The table lists 17 sheets that contain antimony with their ionisation energy and minimum direct gap. We calculate all values with HSE06@PBE in GPAW. The geometries are those relaxed with PBE+D3(BJ), not with the method used for the values.

```
crystal                                    form  ionisation energy (eV)  minimum direct gap (eV)
SrSbSe3                                2 layers                     6.4                      2.4
Sb2Te3                                 2 layers                     4.7                      1.0
BiSbTe3        turned 180°, Te over a deeper Te                     4.9                      0.8
SbBr3                              single layer                     7.1                      3.4
Bi3SbTe6                               2 layers                     5.0                      0.8
Bi2Sb4Te6Se3                       single layer                     5.2                      1.4
Sb4Se3S3                               3 layers                     5.3                      0.5
BiSbSe2I2                              2 layers                     6.5                      2.1
Sb4Se5S                                2 layers                     5.4                      1.5
Bi4Sb2Te9                          single layer                     5.3                      1.5
Bi5SbTe9                           single layer                     5.5                      1.6
InBi2SbTe3Se3                          2 layers                     5.4                      1.0
In2Sb2Te3Se3                           2 layers                     5.5                      0.8
BiSb3Te4Se2                            2 layers                     4.9                      0.7
BiSb3Te2Se4                            2 layers                     5.4                      0.9
Sb2Se3                                 4 layers                     5.3                      1.3
HgSbS3                                 2 layers                     6.7                      1.9
```

The minimum direct gap ranges from 0.5 eV for Sb4Se3S3 to 3.4 eV for SbBr3. Crystals with a higher ionisation energy mostly have a larger minimum direct gap as well. An exception is Sb4Se3S3 against Sb2Te3. Its ionisation energy is higher (5.3 eV against 4.7 eV), yet its minimum direct gap is smaller (0.5 eV against 1.0 eV). Group the crystals. Those that contain tellurium (10 of them) average 1.1 eV in minimum direct gap. The remaining ones average 1.9 eV.